### Crystals of space group I4/mmm that contain silicon: density and lattice parameter a

Here you will find calculated values of the density and lattice parameter a for 8 crystals of space group I4/mmm that contain silicon. The calculations were done with rMS-RPBEl in VASP 6.6.1. The mean atomic mass needs no calculation. It is given by the formula of each crystal.

| crystal | mean atomic mass (u) | density (g/cm³) | a (Å) |
|---|---|---|---|
| TiSi2 | 35 | 4.04 | 3.1837 |
| WSi2 | 80 | 9.86 | 3.2104 |
| NbSi2 | 50 | 5.63 | 3.2677 |
| Sr2SiO4 | 38 | 5.08 | 3.7569 |
| MoSi2 | 51 | 6.27 | 3.2018 |
| Ca2SiO4 | 25 | 3.70 | 3.6181 |
| Ba2SiO4 | 52 | 6.02 | 3.9180 |
| Pt2Si | 139 | 15.11 | 3.9305 |

Of all crystals in the table, Pt2Si has the highest density (15.11 g/cm³) and Ca2SiO4 the lowest (3.70 g/cm³). There is a tendency, with some exceptions, for the density to be higher in crystals where the mean atomic mass is higher.

Ba2SiO4 and MoSi2 go against this tendency. The mean atomic mass of Ba2SiO4 (52 u) is higher than that of MoSi2 (51 u), yet its density (6.02 g/cm³) is lower than the density of MoSi2 (6.27 g/cm³). Although the atoms of Ba2SiO4 are heavier, Ba2SiO4 has the lower density. This is because each atom occupies more space: 14.4 Å³, compared with 13.4 Å³ in MoSi2. The series Ca2SiO4 3.70 g/cm³, Sr2SiO4 5.08 g/cm³, Ba2SiO4 6.02 g/cm³ replaces one element by the next heavier member of its group each time. The density increases at each step.